**The minimum direct gaps of crystals of two elements**

In this section we look at 9 crystals of two elements, whose minimum direct gaps were calculated with PBEsol in GPAW 26.7.0 with local orbitals and are given in the table below. The starting point for these calculations was a set of structures already relaxed with LDA. The mean atomic mass in the table is not a result of the calculations but follows directly from the formula.

```
crystal,structure,mean atomic mass (u),minimum direct gap (eV)
BP,zinc blende,20.9,3.46
TiO2,P4_2/mnm,26.6,1.78
AlP,zinc blende,29.0,3.35
GeO2,P4_2/mnm,34.9,1.64
SnO2,P4_2/mnm,50.2,0.91
GaP,zinc blende,50.3,2.12
HfO2,P4_2/mnm,70.2,3.82
HfO2,rutile,70.2,3.82
InP,zinc blende,72.9,0.77
```

Consider BP 3.46 eV, AlP 3.35 eV, GaP 2.12 eV, InP 0.77 eV. Here one element moves down its group of the periodic table, and the minimum direct gap drops steadily from one member to the next. Comparing the minimum direct gap with the mean atomic mass, we find no clear pattern connecting the two for these crystals.